Here are 13 crystals that contain gallium with their band gaps. The values were calculated with LDA, using Quantum ESPRESSO. The structures were not relaxed with the same method. That step had been done with PBE+D3(BJ) beforehand. The mean atomic mass column did not need any calculation, since it comes straight from the chemical formula.

```
crystal             band gap (eV)  mean atomic mass (u)
Ga3InTeSe3 (P3m1)             0.2                    86
GaS (P-6m2)                   1.3                    51
GaAlN2 (P3m1)                 1.6                    31
NaGaTeSe (R3m)                0.0                    75
AlGaInSe2S (Cm)               1.0                    67
GaCuTeSe (P-6m2)              0.0                    85
GaInSeS (P3m1)                0.5                    74
Ga4Te2SeS (P3m1)              0.4                    81
GaInSeS (Cm)                  0.9                    74
Ga2Te2Se (R-3m)               0.0                    95
Ga3InTe4 (P3m1)               0.0                   104
Ga2Au2TeSe3 (P3m1)            0.0                   112
GaTlTeSe (P-6m2)              0.0                   120
```

If you separate out the 8 crystals that contain tellurium, their mean band gap is 0.1 eV, compared with 1.1 eV for the rest. There is a tendency for a larger band gap to go with a lower mean atomic mass. It is a tendency, not a strict rule. An example that does not fit is Ga3InTeSe3, whose band gap of 0.2 eV is larger than the 0.0 eV of NaGaTeSe, while its mean atomic mass, at 86 u, is higher than the 75 u of NaGaTeSe.